What you see in the table are the band gap and energy above the bulk of 12 single layers, calculated with r2SCAN+D3(BJ) using VASP 6.6.1.

<table>
<tr><th>crystal</th><th>band gap (eV)</th><th>energy above the bulk (J/m²)</th></tr>
<tr><td>CuO2</td><td>0.0</td><td>0.567</td></tr>
<tr><td>NbWTe4</td><td>0.0</td><td>0.485</td></tr>
<tr><td>W2Mo3Se7S3</td><td>1.7</td><td>0.439</td></tr>
<tr><td>VTe2</td><td>0.0</td><td>0.425</td></tr>
<tr><td>Cu2WP2Cl2</td><td>0.9</td><td>0.361</td></tr>
<tr><td>ZrHfSe3S</td><td>0.9</td><td>0.332</td></tr>
<tr><td>As2S3</td><td>2.6</td><td>0.294</td></tr>
<tr><td>Ga4In2SeS5</td><td>2.3</td><td>0.264</td></tr>
<tr><td>Ga2InSe3</td><td>2.1</td><td>0.257</td></tr>
<tr><td>Ga2AsI</td><td>0.3</td><td>0.253</td></tr>
<tr><td>As2O3</td><td>4.5</td><td>0.193</td></tr>
<tr><td>ScAlCl6</td><td>4.4</td><td>0.183</td></tr>
</table>

The energy above the bulk is highest for CuO2 (0.567 J/m²) and lowest for ScAlCl6 (0.183 J/m²). As a rough pattern, crystals with a higher energy above the bulk tend to have a smaller band gap, though not every pair follows it. W2Mo3Se7S3 and Ga2AsI go against the trend. W2Mo3Se7S3 has the higher energy above the bulk of the two (0.439 J/m² versus 0.253 J/m²), but its band gap of 1.7 eV is larger than the 0.3 eV we get for Ga2AsI.